Calculated elastic constant C11 and transverse speed of sound for crystals that contain cobalt

The table lists the elastic constant C11 and transverse speed of sound of 9 crystals that contain cobalt, calculated with PET-OMat-S in UPET.

| crystal | structure | C11 (GPa) | transverse speed of sound (km/s) |
|---|---|---|---|
| CoSn | CsCl type | 139 | 1.35 |
| CoAg | NiAs type | 208 | 2.14 |
| MnCoPd3Pt3 | P-4m2 | 226 | 2.15 |
| Co2AgIr | P3m1 | 328 | 2.36 |
| Nb4Co4NiRu | P4/mmm | 225 | 2.39 |
| TiTaCo6 | P-6m2 | 342 | 2.95 |
| Co3W | Cu3Au type | 375 | 3.15 |
| TiNbCo6 | P4/mmm | 277 | 3.43 |
| CoNiB2 | I-4m2 | 368 | 4.03 |

Where the elastic constant C11 is higher, the transverse speed of sound is usually higher too. The trend does not hold for TiTaCo6 and TiNbCo6. Although the elastic constant C11 of TiTaCo6 is higher (342 GPa compared with 277 GPa), its transverse speed of sound is lower, at 2.95 km/s against 3.43 km/s. Co3W has the highest elastic constant C11 in the table, and CoSn has the lowest elastic constant C11.